The table lists volume per atom and density for 13 crystals that contain scandium, calculated with PBEsol in CP2K. Calculations of this kind do not show whether all of these crystals can be made, and some exist only on paper.

| crystal | volume per atom (Å³) | density (g/cm³) |
|---|---|---|
| ScAlN2 (P-3m1) | 9.8 | 4.22 |
| ScGa3O6 (Cm) | 10.7 | 5.44 |
| ScGaIn2O6 (R3) | 11.8 | 6.18 |
| ScTaO4 (Cmc2_1) | 12.5 | 6.44 |
| Sc2TaNbO8 (C222) | 13.0 | 5.22 |
| ScBiO3 (cubic perovskite) | 13.2 | 7.57 |
| ScNbPb2O6 (P4/mmm) | 13.5 | 8.00 |
| ScNi2Si2 (I4/mmm) | 13.6 | 5.35 |
| Sc2NiPd (Heusler) | 16.4 | 6.46 |
| Sc3PbC (Pm-3m) | 18.6 | 6.33 |
| ScAu (CsCl type) | 18.8 | 10.67 |
| ScAl2InS6 (R3) | 19.3 | 3.49 |
| Sc2GeTe2Se2 (Imm2) | 25.9 | 5.27 |

Across these crystals, the volume per atom says little about the density. The density follows from the mean atomic mass in u divided by the volume per atom in Å³, times 1.6605 for g/cm³. The 6 crystals that contain oxygen have a mean volume per atom of 12.4 Å³, the others one of 17.5 Å³.